## Point defects in crystals that contain germanium: maximum gap near the Fermi level and defect formation energy

Each row is one of 15 point defects in crystals that contain germanium. The columns give maximum gap near the Fermi level and defect formation energy. Every value was calculated with PBEsol, using VASP 6.6.1.

```
crystal     crystal structure                                             defect  max. gap near the Fermi level (eV)  defect formation energy (eV)
ZrHfGe2O8                 I-4  Zr-on-Ge antisite (site 2 of 2), cell of 24 atoms                                 4.1                        −4.529
ZrHfTiGeO8                I-4                Zr-on-Ge antisite, cell of 60 atoms                                 3.2                        −4.317
SiGe5N8                    Pm  Si-on-Ge antisite (site 4 of 5), cell of 28 atoms                                 2.6                        −2.315
Ge2SnN4                  Imma                Ge-on-Sn antisite, cell of 28 atoms                                 0.8                        −0.770
Si5Ge                    Imm2                Si-on-Ge antisite, cell of 30 atoms                                 0.6                         0.011
SiGeSn2O8                  C2                  Sn interstitial, cell of 25 atoms                                 1.2                         0.591
GeBiSbTe4                   –                Ge vacancy, sheet, cell of 27 atoms                                 0.4                         1.540
MgGeN2                   P3m1         N vacancy (next to 1 Ge), cell of 35 atoms                                 0.7                         1.664
Si2GeN4                    Cc  Ge-on-Si antisite (site 2 of 2), cell of 28 atoms                                 3.2                         2.227
ZrHfSiGeO8              I-4m2         O vacancy (next to 1 Ge), cell of 35 atoms                                 3.3                         3.774
Si5GeC6                  P3m1          C vacancy (site 4 of 6), cell of 47 atoms                                 0.3                         3.952
HfGe2SnO8                Cmm2          O vacancy (site 2 of 4), cell of 23 atoms                                 1.1                         4.569
Si3GeO8                  Cmmm          O vacancy (site 3 of 3), cell of 23 atoms                                 3.5                         4.952
GeO2                     Pbcn                   O interstitial, cell of 25 atoms                                 1.5                         6.479
Mg2GeO4                spinel                       Mg vacancy, cell of 27 atoms                                 2.9                         8.809
```

In this set, the defect formation energy does not follow the maximum gap near the Fermi level in any clear way. The defect formation energy spans from −4.529 eV for the Zr-on-Ge antisite in ZrHfGe2O8 to 8.809 eV for the Mg vacancy in Mg2GeO4. Of the crystals listed, 3 contain zirconium. On average, their defect formation energy is −1.691 eV. For the others it is 2.642 eV.